The table lists the elastic constant C44, elastic constant C11 and Young's modulus of 11 crystals that contain niobium, calculated with MACE-MPA-0 in MACE.

| crystal | C44 (GPa) | C11 (GPa) | Young's modulus (GPa) |
|---|---|---|---|
| Nb3Co3SiGe2 (P-6) | 132 | 257.8 | 207.19 |
| NbSe (NiAs type) | 128 | 240.2 | 217.52 |
| NbNiWMo (F-43m) | 84 | 252.3 | 119.73 |
| Zr4NbN5 (I4/mmm) | 81 | 418.0 | 296.32 |
| NbRuMo (P3m1) | 72 | 390.7 | 190.18 |
| HfNbGe2O8 (I-4m2) | 70 | 347.3 | 208.33 |
| Sr3Nb2SnO9 (P4/mmm) | 58 | 288.7 | 190.67 |
| Ta2NbRu3 (P4/mmm) | 40 | 295.0 | 156.36 |
| NbSiC2 (P-4m2) | 37 | 219.1 | 106.04 |
| Sr2NbBiO6 (P4/mmm) | 30 | 189.8 | 128.75 |
| Nb2Si3C5 (R3m) | 10 | 296.2 | 105.80 |

Zr4NbN5 has the highest Young's modulus in the table, at 296.32 GPa, while Nb2Si3C5 has the lowest, at 105.80 GPa. Where the Young's modulus is higher, the elastic constant C44 is usually higher too, although the relation is not strict. The tendency does not hold for Sr3Nb2SnO9 and NbNiWMo. Although Sr3Nb2SnO9 has a higher Young's modulus (190.67 GPa, against 119.73 GPa for NbNiWMo), its elastic constant C44 of 58 GPa is lower than the 84 GPa of NbNiWMo. Another exception is Zr4NbN5, whose Young's modulus of 296.32 GPa is higher than the 207.19 GPa of Nb3Co3SiGe2, while its elastic constant C44 of 81 GPa is nonetheless lower than that of Nb3Co3SiGe2, which is 132 GPa. The Young's modulus of Nb3Co3SiGe2, 207.19 GPa, is close to that of HfNbGe2O8, 208.33 GPa. Their elastic constant C44, however, is quite different, at 132 GPa and 70 GPa.